Here we give the transverse speed of sound and Young's modulus for 13 crystals of space group P3m1. These are calculated values, obtained with MACE-MPA-0 in MACE 0.3.16.

```
crystal	transverse speed of sound (km/s)	Young's modulus (GPa)
Mn2BeSeS2	1.91	36
Cd6TeSe4S	1.61	36
CsScWMoO8	2.08	39
V3Ge2Sn2C3	1.91	59
AlGa5Sb3As3	2.34	71
Al5BAs6	2.93	85
Ga3As2P	2.83	97
InNi2CuSb	2.30	119
NbMoSiC	3.02	181
Al2InN3	4.27	224
Co2NiIr	2.92	281
TaNb3SiC3	3.80	322
Ta2VWC2	3.07	328
```

In this set, a higher Young's modulus generally comes with a higher transverse speed of sound, although the relation is not strict. The trend has exceptions. InNi2CuSb has a higher Young's modulus than Al5BAs6 (119 GPa against 85 GPa), yet its transverse speed of sound, 2.30 km/s, is lower than that of Al5BAs6, 2.93 km/s. The 4 crystals that contain carbon have a mean Young's modulus of 222 GPa, compared with 110 GPa for the rest.